Ionisation energy, electron affinity and band gap of films with (11-20) faces

The ionisation energy, electron affinity and band gap of 9 films with (11-20) faces are listed in the table below. All values were calculated at the RPBE level with GPAW. Prior to these calculations, all structures were relaxed at the PBEsol level.

```json
[
  {"crystal": "In2SbAs(11-20)", "crystal structure": "P3m1", "film": "6.7 Å", "ionisation energy (eV)": 4.89, "electron affinity (eV)": 4.1, "band gap (eV)": 0.77},
  {"crystal": "TiSiC2(11-20)", "crystal structure": "P3m1", "film": "9.7 Å", "ionisation energy (eV)": 4.10, "electron affinity (eV)": 3.1, "band gap (eV)": 0.96},
  {"crystal": "Ca2IN(11-20)", "crystal structure": "R-3m", "film": "7.5 Å", "ionisation energy (eV)": 3.29, "electron affinity (eV)": 2.0, "band gap (eV)": 1.31},
  {"crystal": "AlAs(11-20)", "crystal structure": "wurtzite", "film": "8.0 Å", "ionisation energy (eV)": 5.32, "electron affinity (eV)": 3.6, "band gap (eV)": 1.76},
  {"crystal": "Zn4TeS3(11-20)", "crystal structure": "P3m1", "film": "9.8 Å", "ionisation energy (eV)": 5.20, "electron affinity (eV)": 3.3, "band gap (eV)": 1.88},
  {"crystal": "Mg2AsCl(11-20)", "crystal structure": "R3m", "film": "4.4 Å", "ionisation energy (eV)": 5.36, "electron affinity (eV)": 3.4, "band gap (eV)": 1.92},
  {"crystal": "AlN(11-20)", "crystal structure": "P6_3/mmc", "film": "9.9 Å", "ionisation energy (eV)": 4.54, "electron affinity (eV)": 2.4, "band gap (eV)": 2.11},
  {"crystal": "GaAlN2(11-20)", "crystal structure": "P3m1", "film": "7.9 Å", "ionisation energy (eV)": 5.56, "electron affinity (eV)": 3.3, "band gap (eV)": 2.26},
  {"crystal": "LiTaO3(11-20)", "crystal structure": "R3c", "film": "5.1 Å", "ionisation energy (eV)": 6.14, "electron affinity (eV)": 2.3, "band gap (eV)": 3.83}
]
```

Crystals with a larger band gap tend to have a higher ionisation energy as well. Contrary to this tendency, AlN(11-20) has a larger band gap than AlAs(11-20) (2.11 eV against 1.76 eV), while its ionisation energy is lower (4.54 eV against 5.32 eV). A further exception is found for Ca2IN(11-20) and In2SbAs(11-20). Although the band gap of Ca2IN(11-20) is larger (1.31 eV against 0.77 eV), its ionisation energy is lower (3.29 eV against 4.89 eV). The highest ionisation energy in the table is found for LiTaO3(11-20) (6.14 eV), and the lowest for Ca2IN(11-20) (3.29 eV).